### Table of defect formation energy and density of states near the Fermi level for point defects in crystals that contain sodium

In the table I have put together the defect formation energy and density of states near the Fermi level of 6 point defects in crystals that contain sodium. I calculated every value myself in GPAW at the PBE level.

```
crystal     crystal structure                                                               defect  defect formation energy (eV)  DOS within 0.4 eV of the Fermi level (states/eV per atom)
NaCuAs               P6_3/mmc                                  Cu-on-Na antisite, cell of 24 atoms                           1.6                                                       0.53
NaLiHg                  P-6m2                                  Li-on-Hg antisite, cell of 36 atoms                           0.4                                                       0.45
NaTiO2                   R-3m                                  Na-on-Ti antisite, cell of 28 atoms                           0.6                                                       0.33
Na2Au2GePb                 Cm                                     B interstitial, cell of 25 atoms                           2.0                                                       0.27
NaAlSi                   Cmme  Si vacancy, −1% biaxial strain in the (110) plane, cell of 23 atoms                           1.1                                                       0.20
NaAlGe                 P4/nmm                                  Ge-on-Al antisite, cell of 24 atoms                           0.6                                                       0.19
```

For these crystals, knowing the defect formation energy does not tell me much about the density of states near the Fermi level. The defects are neutral, and their energies are for atoms exchanged with the pure elements.